## Computed density and lattice parameter c of crystals of space group Pmmn that contain carbon

For 7 crystals of space group Pmmn that contain carbon, the density and lattice parameter c were computed at the r2SCAN level with VASP. The values are given in the table.

| crystal | density (g/cm³) | c (Å) |
|---|---|---|
| Ti2CN | 5.1 | 6.074 |
| ZrTiC2 | 5.8 | 6.400 |
| RuC2 | 7.2 | 5.328 |
| ScTaC2 | 8.8 | 6.477 |
| ZrHfC2 | 9.6 | 6.610 |
| TiTaC2 | 9.8 | 6.220 |
| OsC2 | 10.6 | 5.847 |

The values gave no indication of a clear link between the lattice parameter c and the density.